The table lists the densities of states near the Fermi level of 11 crystals that contain silicon, as calculated with LAK in VASP. All calculations were performed on structures previously relaxed with PBEsol. The mean atomic mass in the table is not a result of the calculations but follows from the formula.

```
crystal      structure  DOS within 0.2 eV of the Fermi level (states/eV per atom)  mean atomic mass (u)
NiRu3Si4            R3                                                       0.60                  59.3
HfV2Si3           Cmmm                                                       0.53                  60.8
ZrTaSi2         P2_1/m                                                       0.39                  82.1
Co3Mo3SiGe2        P-6                                                       0.96                  70.9
HfCo2Si         P4/mmm                                                       0.51                  81.1
CoWSi4          P4/mmm                                                       0.24                  59.2
Si2Ge5C3            Cm                                                       0.25                  45.5
SiGe3Sn4          P3m1                                                       0.07                  90.1
PtSi              Pnma                                                       0.22                 111.6
Co2NiMo2Si4       P3m1                                                       0.49                  53.4
Si3GeC2           Imm2                                                       0.12                  30.2
```

The highest density of states near the Fermi level in the table is found for Co3Mo3SiGe2 (0.96 states/eV per atom), the lowest for SiGe3Sn4 (0.07 states/eV per atom). No consistent trend of the mean atomic mass with the density of states near the Fermi level could be identified in the table. Among the crystals, 4 contain cobalt. Their mean density of states near the Fermi level is 0.55 states/eV per atom, against 0.31 states/eV per atom for the remainder.